Crystals of space group P2_1/m: formation energy and volume per atom

We begin with a table of 14 crystals of space group P2_1/m and their formation energy and volume per atom. The values come from calculations with r2SCAN, carried out in VASP.

\begin{tabular}{lrr}
\hline
crystal & formation energy (eV/atom) & volume per atom (Å³) \\
\hline
Sb2Se3 & -0.2487 & 29.8 \\
Si2GeP4 & 0.1265 & 22.1 \\
HfTaSiGe & -0.4945 & 16.6 \\
ZrRuSi & -0.9381 & 16.1 \\
ZrTi3Si4 & -0.8194 & 15.5 \\
Ta3NbC2 & -0.6989 & 13.9 \\
YGa2N3 & -0.7750 & 13.0 \\
TaVO5 & -2.7728 & 12.9 \\
ZrSi2N4 & -1.3245 & 12.4 \\
TaVNi6 & -0.2637 & 11.5 \\
Zr2TaNbN4 & -1.5995 & 11.3 \\
LuAlO3 & -3.5372 & 11.1 \\
TaNb3N4 & -1.1682 & 10.8 \\
YAl2N3 & -1.4508 & 10.8 \\
\hline
\end{tabular}

Crystals with a higher formation energy tend to have a larger volume per atom as well. We should not read too much into this tendency. For TaVNi6 the formation energy is -0.2637 eV/atom and for ZrRuSi it is -0.9381 eV/atom, so TaVNi6 has the higher formation energy. Its volume per atom, however, is smaller, at 11.5 Å³ against 16.1 Å³. The same kind of exception appears for TaNb3N4 and TaVO5. Although the formation energy of TaNb3N4 (-1.1682 eV/atom) is higher than that of TaVO5 (-2.7728 eV/atom), the volume per atom of TaNb3N4 (10.8 Å³) is smaller than that of TaVO5 (12.9 Å³). Among the crystals, 5 contain nitrogen. Their mean volume per atom is 11.7 Å³, against 16.6 Å³ for the other crystals.